We calculate the defect formation energy, maximum shift of a host atom and outward shift of the neighbours of 9 point defects in crystals that contain silicon with PET-OMAD-S, using UPET 0.3.1, and collect the results in the table below.

| crystal | crystal structure | defect | defect formation energy (eV) | max. shift of a host atom (Å) | mean outward shift of neighbours (Å) |
|---|---|---|---|---|---|
| Mo3Si | Pm-3n | Mo-on-Si antisite, cell of 32 atoms | 2.6 | 0.0 | 0.03 |
| Si3Ge7C4 | R3m | Ge-on-Si antisite (next to 3 Ge and 1 Si), cell of 42 atoms | 0.2 | 0.0 | 0.04 |
| Ti4Si3Ge | P2/m | Si vacancy (site 2 of 3), cell of 31 atoms | 1.7 | 0.1 | −0.01 |
| WMo2Si6 | C222 | Mo vacancy, cell of 35 atoms | 3.1 | 0.1 | −0.07 |
| W3Si4Ge2 | Fmm2 | Si vacancy (next to 2 Ge, 3 Si and 5 W), cell of 26 atoms | 2.1 | 0.2 | 0.00 |
| TiMoSi2 | Pmn2_1 | Si-on-Ti antisite, cell of 32 atoms | 3.7 | 0.2 | −0.01 |
| SiSn3C4 | P-43m | Sn-on-Si antisite, cell of 32 atoms | 1.7 | 0.2 | 0.24 |
| Si7C | P-4m2 | Si vacancy (site 3 of 4), cell of 31 atoms | 2.6 | 0.4 | −0.39 |
| Si2GeC | P3m1 | Ge-on-C antisite (site 2 of 2), cell of 32 atoms | 0.6 | 0.6 | 0.28 |

The largest value of the outward shift of the neighbours belongs to the Ge-on-C antisite in Si2GeC (0.28 Å) and the smallest to the Si vacancy in Si7C (−0.39 Å). The defect formation energy and the outward shift of the neighbours tend to run in opposite directions: where the defect formation energy is higher, the outward shift of the neighbours is usually smaller. A comparison of the Mo-on-Si antisite in Mo3Si and the Si vacancy in Ti4Si3Ge runs against this tendency. The Mo-on-Si antisite in Mo3Si has the higher defect formation energy of the two (2.6 eV against 1.7 eV), while its outward shift of the neighbours (0.03 Å) is larger than that of the Si vacancy in Ti4Si3Ge (−0.01 Å).

All defects carry no charge. Their energies assume that atoms are exchanged with the pure elements.